**Poisson's ratio and minimum optical phonon frequency of crystals that contain zirconium**

The table lists Poisson's ratio and minimum optical phonon frequency for 12 crystals that contain zirconium. All values were calculated with PBEsol in VASP.

| crystal | Poisson's ratio | min. optical phonon at Γ (cm⁻¹) |
|---|---|---|
| Ba2ZrPbO6 (P4/mmm) | 0.257 | 68 |
| ZrCoAs (half-Heusler) | 0.275 | 223 |
| Zr2Nb2CN (P4mm) | 0.310 | 99 |
| Zr3HfN4 (Pm-3m) | 0.251 | 166 |
| Zr3Sn3N8 (R-3m) | 0.328 | 85 |
| Mg4ZrSnO8 (P2/m) | 0.259 | 100 |
| ZrHf2C2N (P3m1) | 0.197 | 116 |
| ZrSi2 (Cmcm) | 0.197 | 158 |
| ZrHfTeO3 (Pmm2) | 0.213 | 42 |
| ZrZnAg2 (Heusler) | 0.401 | 114 |
| ZrHfCN (P4/mmm) | 0.204 | 187 |
| Zr2VN3 (I4/mmm) | 0.261 | 154 |

The minimum optical phonon frequency and the Poisson's ratio appear unrelated here.